## Computed density, mean nearest-neighbour distance and formation energy for a set of crystals that contain germanium

Values of density, mean nearest-neighbour distance and formation energy are given for 13 crystals that contain germanium. They were obtained from PBE calculations run in VASP 6.6.1. Mean atomic mass: computed from the formula, independent of the calculations.

```
crystal              mean atomic mass (u)  density (g/cm³)  mean nearest-neighbour distance (Å)  formation energy (eV/atom)
Li4GeO4 (Cmcm)                      18.27              3.1                                 1.86                     -2.0158
Si6GeSn (P-42m)                     44.98              3.3                                 2.42                      0.0832
TiSi2Ge4Sn (P222_1)                 64.16              4.3                                 2.48                      0.2005
Si10GeSn8C (P1)                     65.76              4.4                                 2.38                      0.2133
SiGe (NiAs type)                    50.36              4.6                                 2.64                      0.3505
HfNbGe2O8 (C222)                    45.39              5.9                                 1.98                     -2.2373
GeSnTeSe (P4/mmm)                   99.48              6.0                                 3.01                     -0.2117
NbSi2Ge4Pb (Pm)                     80.85              6.0                                 2.52                      0.2021
YMn6Si4Ge2 (P6/mmm)                 52.01              6.3                                 2.47                     -0.4104
Ge3SnPb4 (R3m)                     145.67              6.9                                 2.78                      0.2273
FeNiGe (P6_3/mmc)                   62.39              8.5                                 2.42                     -0.1558
Hf3GeO8 (C2/m)                      61.34              8.5                                 2.00                     -3.0162
Pd6Si2Ge (P-6)                      85.26              9.6                                 2.50                     -0.6471
```

The table shows a broad positive relation between mean atomic mass and mean nearest-neighbour distance: a higher mean atomic mass usually accompanies a larger mean nearest-neighbour distance. The trend does not hold for Si10GeSn8C relative to SiGe: mean atomic mass 65.76 u against 50.36 u, mean nearest-neighbour distance 2.38 Å against 2.64 Å. The crystal with the higher mean atomic mass thus has the smaller mean nearest-neighbour distance. No crystal in the table exceeds GeSnTeSe in mean nearest-neighbour distance (3.01 Å), and none falls below Li4GeO4 (1.86 Å). As a rule, PBE slightly overestimates volumes and so slightly underestimates densities.